We ran PBE calculations in Quantum ESPRESSO 7.5 for 16 crystals that contain lead. The table shows the resulting minimum direct gaps. The crystal structures were relaxed beforehand with PBEsol. The mean atomic mass is not a calculated result. It follows from the formula.

```
crystal            structure  mean atomic mass (u)  minimum direct gap (eV)
SnPb4Te5                R-3m                   159                      0.5
Tl2SnPbI6             P4/mmm                   150                      0.5
Pb4SeS3                   Pm                   125                      0.3
Pb5SeS4                 R-3m                   124                      0.3
CdPbSe2                  R3m                   119                      1.6
MgPbTeSe                 R3m                   110                      1.0
CdPb3S4                 R-3m                   108                      0.6
SnPbO3                  I4/m                    75                      1.8
ZrTiPb2S6               Amm2                    75                      1.0
ScTaPb2O6              Fm-3m                    74                      2.6
ZrTiPb2O6                R3m                    65                      2.8
ZrTiPb2O6               Pmm2                    65                      2.3
Pb2P2S7                   C2                    64                      1.9
PbTiO3      cubic perovskite                    61                      1.7
BaTi2PbO6               Pmm2                    54                      2.2
Si3Ge2PbN8                Pm                    39                      1.4
```

The minimum direct gap and the mean atomic mass tend to move in opposite directions. The tendency does not hold for ScTaPb2O6 compared with Si3Ge2PbN8. ScTaPb2O6 has the larger minimum direct gap, 2.6 eV against 1.4 eV. Its mean atomic mass of 74 u is still higher than the 39 u of Si3Ge2PbN8. Among the entries, 6 contain oxygen. Their minimum direct gap averages 2.2 eV, while the other crystals average 0.9 eV.